# Table of mean nearest-neighbour distance and transverse speed of sound: crystals that contain tin

Calculated values of mean nearest-neighbour distance and transverse speed of sound are given below for 6 crystals that contain tin. All calculations used PW91 and were run in SIESTA.

```
crystal             mean nearest-neighbour distance (Å)  transverse speed of sound (km/s)
Sr2NbSnO6 (P4/mmm)                               2.2088                               3.6
MgSnN2 (R3m)                                     2.0820                               3.3
SiSn (P3m1)                                      2.5516                               2.9
SiSn (wurtzite)                                  2.6366                               2.9
SnSe (rock salt)                                 3.0535                               2.2
SnO (rock salt)                                  2.5706                               2.2
```

Of the crystals listed, SnSe has the largest mean nearest-neighbour distance (3.0535 Å) and MgSnN2 the smallest (2.0820 Å). On the whole, crystals with a higher transverse speed of sound have a smaller mean nearest-neighbour distance. Sr2NbSnO6 and MgSnN2 are an exception: the transverse speed of sound of Sr2NbSnO6 is higher (3.6 km/s against 3.3 km/s), but its mean nearest-neighbour distance of 2.2088 Å is larger than that of MgSnN2 (2.0820 Å).